The following table summarizes calculated band gap and volume per atom for 14 crystals that contain zinc. The calculations employed LDA as implemented in CP2K.

```
crystal	band gap (eV)	volume per atom (Å³)
Ti3Zn (Cu3Au type)	0.0	15.0
ZnSnTe2 (P-4m2)	0.0	34.3
ZnCd5O6 (P-3m1)	0.0	12.2
ZnGeN2 (P3m1)	0.0	11.2
ZnHg5SeS5 (P2)	0.0	24.1
ZnHg3Te4 (Amm2)	0.0	32.2
MgZn6O7 (R3m)	0.8	11.5
Y2ZnHg (Heusler)	0.0	22.5
ZnNi2O4 (I4_1/a)	0.0	9.4
ZnCdAsBr (R3m)	0.0	27.3
ZnCd5S6 (P31m)	1.0	23.4
YZn5 (P6/mmm)	0.0	15.7
Zn5CdTe6 (P31m)	1.2	28.3
ZnCd4O5 (R-3m)	0.0	12.0
```

The volume per atom and the band gap do not appear to be correlated in any systematic way for these crystals.